### Films with (111) faces compared by work function and surface energy

None of the values below were measured. The work function and surface energy of these 11 films with (111) faces were calculated with PBEsol in Quantum ESPRESSO 7.5.

| crystal | crystal structure | film | work function (eV) | surface energy (J/m²) |
|---|---|---|---|---|
| K(111) | bcc | 12.0 Å | 2.2 | 0.1 |
| LiZn(111) | Fd-3m | 7.0 Å | 2.9 | 0.8 |
| Li3As(111) | Cu3Au type | 9.1 Å | 3.8 | 0.5 |
| LiCd(111) | Fd-3m | 11.5 Å | 3.8 | 1.2 |
| Zr(111) | fcc | 5.1 Å | 4.2 | 1.7 |
| NiSi2(111) | fluorite | 12.4 Å | 4.6 | 1.2 |
| Fe3Ge(111) | Cu3Au type | 8.3 Å | 4.8 | 1.8 |
| Fe3Pt(111) | Cu3Au type | 4.2 Å | 4.9 | 2.3 |
| Co(111) | fcc | 4.0 Å | 5.2 | 2.4 |
| Fe(111) | fcc | 3.9 Å | 5.3 | 2.9 |
| Pt(111) | fcc | 4.5 Å | 5.8 | 1.9 |

As a rule, surface energy and work function rise together in this table. Not every pair fits. With a surface energy of 2.4 J/m², Co(111) is ahead of Pt(111) at 1.9 J/m², but its work function of 5.2 eV is smaller than the 5.8 eV of Pt(111). Split the table in two. The 3 crystals that contain lithium average 3.5 eV in work function, the remainder 4.6 eV.